## Selenium vacancies in crystals that contain sulfur: maximum shift of a host atom and outward shift of the neighbours

The table covers 8 selenium vacancies in crystals that contain sulfur. Its columns give the maximum shift of a host atom and outward shift of the neighbours, as calculated with PET-OMAD-S+D3(BJ) in UPET.

| crystal | crystal structure | defect | max. shift of a host atom (Å) | mean outward shift of neighbours (Å) |
|---|---|---|---|---|
| GaIn5Se5S | P3m1 | Se vacancy (site 3 of 5), cell of 35 atoms | 0.397 | -0.39 |
| In4Se3S | P3m1 | Se vacancy (site 2 of 3), cell of 31 atoms | 0.342 | -0.33 |
| W3MoSe6S2 | P3m1 | Se vacancy (site 3 of 6), cell of 35 atoms | 0.068 | -0.06 |
| W2Mo2Se5S3 | Pm | Se vacancy (site 2 of 5), cell of 23 atoms | 0.054 | -0.03 |
| W2SeS3 | P3m1 | Se vacancy, cell of 23 atoms | 0.043 | -0.03 |
| WMo3Se4S4 | P3m1 | Se vacancy (site 1 of 4), cell of 35 atoms | 0.042 | -0.02 |
| W4Se7S | P3m1 | Se vacancy (site 2 of 7), cell of 35 atoms | 0.041 | -0.01 |
| WMoSe2S2 | P3m1 | Se vacancy (next to 3 W), cell of 23 atoms | 0.037 | -0.03 |

Of the crystals in the table, the Se vacancy in GaIn5Se5S has the largest maximum shift of a host atom, at 0.397 Å. The Se vacancy in WMoSe2S2 has the smallest, at 0.037 Å. Crystals with a larger outward shift of the neighbours mostly have a smaller maximum shift of a host atom.

The Se vacancy in WMo3Se4S4 and the Se vacancy in WMoSe2S2 are an exception. The Se vacancy in WMo3Se4S4 has the larger outward shift of the neighbours (-0.02 Å against -0.03 Å). Yet its maximum shift of a host atom is larger, at 0.042 Å against 0.037 Å. The 4 crystals that contain molybdenum have a mean maximum shift of a host atom of 0.050 Å. The others have a mean of 0.206 Å.